I ran r2SCAN calculations in VASP for 7 films that contain nitrogen, and the table collects the resulting minimum direct gap and mean nearest-neighbour distance.

| crystal | crystal structure | film | minimum direct gap (eV) | mean nearest-neighbour distance (Å) |
|---|---|---|---|---|
| ZnGeN2(11-20) | R3m | 4.8 Å | 0.989 | 1.82 |
| BN(110) | zinc blende | 7.7 Å | 3.719 | 1.51 |
| GaBN2(11-20) | P3m1 | 8.6 Å | 2.446 | 1.60 |
| Sc2AlN3(001) | I4/mmm | 13.1 Å | 0.523 | 2.06 |
| In3AsPN(11-20) | P3m1 | 7.9 Å | 0.867 | 2.34 |
| CdSiSbN(11-20) | P3m1 | 7.8 Å | 1.304 | 2.02 |
| AlN(001) | rock salt | 18.2 Å | 3.866 | 2.01 |

In3AsPN(11-20) has the largest mean nearest-neighbour distance here (2.34 Å), while BN(110) sits at the other end with 1.51 Å. The minimum direct gap and the mean nearest-neighbour distance largely move against each other: the larger the one, the smaller the other, as a rule. AlN(001) and GaBN2(11-20) break the pattern. With 3.866 eV, AlN(001) has the larger minimum direct gap (against 2.446 eV for GaBN2(11-20)), while its mean nearest-neighbour distance of 2.01 Å is larger than the 1.60 Å of GaBN2(11-20).